This section looks at 10 germanium-doped crystals. For each of them, the substitution energy and maximum gap near the Fermi level were calculated with PBE, using Quantum ESPRESSO.

```
crystal     crystal structure                                                                defect  substitution energy (eV)  max. gap near the Fermi level (eV)
B2SbAs                    R3m                                            Ge-doped, cell of 28 atoms                    -0.192                                 0.7
Nb3Ga3N8                   Pm                                            Ge-doped, cell of 28 atoms                     0.953                                 1.7
Ga3As2P                  P3m1  Ge-doped, +0.5% biaxial strain in the (0001) plane, cell of 24 atoms                     1.316                                 0.4
BaLaGaO4           P2_12_12_1                                            Ge-doped, cell of 28 atoms                     1.806                                 2.1
Mg2ScGa3O8                 Cm                                            Ge-doped, cell of 28 atoms                     1.979                                 2.3
Al5As4P                   R3m                                            Ge-doped, cell of 40 atoms                     2.150                                 1.2
MgSiO3                   Imm2                                            Ge-doped, cell of 30 atoms                     3.085                                 4.0
AlN               zinc blende                                            Ge-doped, cell of 54 atoms                     4.036                                 3.2
LiPF6                     R-3    Ge-doped, +3% biaxial strain in the (0001) plane, cell of 32 atoms                     4.074                                 6.7
AlGa3O6                    R3                                            Ge-doped, cell of 40 atoms                     5.345                                 2.5
```

Looking at the substitution energy, the two ends of the range are Ge-doped AlGa3O6 with 5.345 eV and Ge-doped B2SbAs with -0.192 eV. The maximum gap near the Fermi level and the substitution energy seem to follow each other: in most cases, a crystal with a larger maximum gap near the Fermi level also has a higher substitution energy.

Ge-doped BaLaGaO4 departs from this tendency: its maximum gap near the Fermi level is larger than that of Ge-doped Al5As4P (2.1 eV against 1.2 eV), yet its substitution energy is lower (1.806 eV against 2.150 eV). The mean substitution energy is 3.844 eV for the 3 crystals that contain aluminium and 1.860 eV for the others.